# Calculated density and volume per atom of crystals with the hcp structure

The table below gives the density and volume per atom of 16 crystals with the hcp structure. All values come from PBEsol calculations carried out in the unnamed code.

| crystal | density (g/cm³) | volume per atom (Å³) |
|---|---|---|
| Cr | 7.51 | 11.5 |
| Sn | 7.51 | 26.3 |
| As | 6.80 | 18.3 |
| Ca | 1.63 | 40.8 |
| Sr | 2.78 | 52.3 |
| Mo | 10.21 | 15.6 |
| Sc | 3.16 | 23.6 |
| Ni | 9.34 | 10.4 |
| Rh | 12.60 | 13.6 |
| Y | 4.71 | 31.3 |
| Se | 6.25 | 21.0 |
| Mn | 8.84 | 10.3 |
| Re | 21.25 | 14.6 |
| W | 19.00 | 16.1 |
| Ru | 12.60 | 13.3 |
| Co | 9.43 | 10.4 |

Re shows the highest density in the table (21.25 g/cm³), while Ca shows the lowest (1.63 g/cm³). The table shows a general tendency for the volume per atom to drop as the density grows.

One exception concerns Re and Mn: Re has the higher density, 21.25 g/cm³ compared with 8.84 g/cm³, but its volume per atom, 14.6 Å³, is larger than the 10.3 Å³ of Mn. Although the atoms of Re occupy more room than those of Mn, Re has the higher density. Its atoms are heavier on average, 186.2 u against 54.9 u, and this outweighs the larger volume per atom.